Values: elastic constant C33 and volume per atom of 8 crystals of space group P4mm that contain arsenic, obtained from PET-OMAD-S calculations run in UPET 0.3.1.

| crystal | C33 (GPa) | volume per atom (Å³) |
|---|---|---|
| Zn2PbAsP | 80 | 22.9 |
| SrZn2AsP | 75 | 23.4 |
| CsSc2AsC | 40 | 28.4 |
| Cu2PbAsP | 98 | 20.3 |
| SrHg2AsP | 57 | 27.4 |
| KNaMg2As2 | 45 | 24.7 |
| Ag2PbAsP | 81 | 23.4 |
| K2Ca2SbAs | 33 | 35.1 |

Broadly, elastic constant C33 and volume per atom run opposite, so a higher elastic constant C33 usually means a smaller volume per atom. The trend fails for SrHg2AsP against KNaMg2As2. With the higher elastic constant C33 (57 GPa against 45 GPa), SrHg2AsP has the larger volume per atom (27.4 Å³ against 24.7 Å³).